Table of mean nearest-neighbour distance, formation energy and density: crystals that contain oxygen

Values: mean nearest-neighbour distance, formation energy and density of 14 crystals that contain oxygen, obtained from MACE-MPA-0 calculations run in MACE. No calculation is needed for the mean atomic mass: the formula gives it.

| crystal | structure | mean nearest-neighbour distance (Å) | formation energy (eV/atom) | mean atomic mass (u) | density (g/cm³) |
|---|---|---|---|---|---|
| Bi4TeSO4 | P4/nmm | 2.530 | -1.0600 | 105.96 | 9.13 |
| La3YO6 | Pm | 2.357 | -3.5972 | 60.16 | 6.28 |
| Y4S3O3 | Pnc2 | 2.317 | -2.7130 | 49.98 | 3.98 |
| Ba2LaRuO6 | R-3 | 2.190 | -2.5212 | 61.06 | 6.29 |
| Sc2ZrPbO6 | Pmn2_1 | 2.141 | -3.0808 | 48.43 | 6.23 |
| LuPb2AsO6 | P4/mmm | 2.134 | -1.7879 | 76.03 | 9.15 |
| YHfNO2 | Pmma | 2.098 | -2.6484 | 62.68 | 7.61 |
| Ba2SrTi3O9 | Pm | 2.062 | -3.2516 | 43.32 | 5.50 |
| MgAl2PbO6 | P4/mmm | 2.029 | -2.1145 | 38.15 | 5.89 |
| Mg5ZnO6 | Amm2 | 2.015 | -2.5778 | 23.57 | 3.45 |
| Mg3Cu5O8 | Pm | 1.963 | -1.3570 | 32.41 | 4.53 |
| ScAl4Ga2InO12 | P1 | 1.858 | -2.7193 | 29.96 | 4.52 |
| TiSiO4 | Pmmm | 1.846 | -2.8977 | 23.32 | 4.13 |
| ScInB2O6 | R-3 | 1.545 | -2.6992 | 27.74 | 4.34 |

Broadly, mean atomic mass and mean nearest-neighbour distance rise together, so a higher mean atomic mass usually means a larger mean nearest-neighbour distance. Compare LuPb2AsO6 and La3YO6: the mean atomic mass is 76.03 u against 60.16 u, so higher for LuPb2AsO6, but the mean nearest-neighbour distance of LuPb2AsO6, 2.134 Å, is smaller than the 2.357 Å of La3YO6. The largest mean nearest-neighbour distance belongs to Bi4TeSO4 (2.530 Å), the smallest to ScInB2O6 (1.545 Å).